### Elastic constant C11 and linear thermal expansion coefficient at 300 K of crystals that contain rhodium

The table lists elastic constant C11 and linear thermal expansion coefficient at 300 K for 18 crystals that contain rhodium. All values were calculated with PET-OMAD-S in UPET 0.3.1.

| crystal | C11 (GPa) | linear thermal expansion at 300 K (×10⁻⁶/K) |
|---|---|---|
| NbCo2Rh (P4/mmm) | 363.6 | 4 |
| TaRh3 (Cu3Au type) | 416.7 | 7 |
| TaRh2Ir (P4/mmm) | 449.7 | 7 |
| TiRh3 (Cu3Au type) | 349.0 | 8 |
| ScRh3B (Pm-3m) | 380.7 | 9 |
| HfRh3 (Cu3Au type) | 315.9 | 9 |
| YRh2 (cubic Laves) | 231.8 | 9 |
| TaRh (P4/mmm) | 379.7 | 10 |
| ScRh3 (Cu3Au type) | 253.0 | 10 |
| ScRh (CsCl type) | 193.7 | 10 |
| ZnRh (CsCl type) | 254.3 | 11 |
| SrRh2 (cubic Laves) | 176.3 | 12 |
| InRh (CsCl type) | 165.1 | 12 |
| RhTe (NiAs type) | 179.6 | 13 |
| Li2AlRh (F-43m) | 112.8 | 14 |
| Al3Rh (Cu3Au type) | 198.0 | 14 |
| LiMgRhSn (F-43m) | 117.7 | 15 |
| Al3Rh (P-6m2) | 142.0 | 16 |

The highest elastic constant C11 is found for TaRh2Ir, with 449.7 GPa. The lowest is found for Li2AlRh, with 112.8 GPa. A larger linear thermal expansion coefficient at 300 K tends to go with a lower elastic constant C11. This is a tendency, not a strict rule. The tendency does not hold for TaRh and HfRh3. Here TaRh has the larger linear thermal expansion coefficient at 300 K, 10 ×10⁻⁶/K against 9 ×10⁻⁶/K, but a higher elastic constant C11, 379.7 GPa against 315.9 GPa.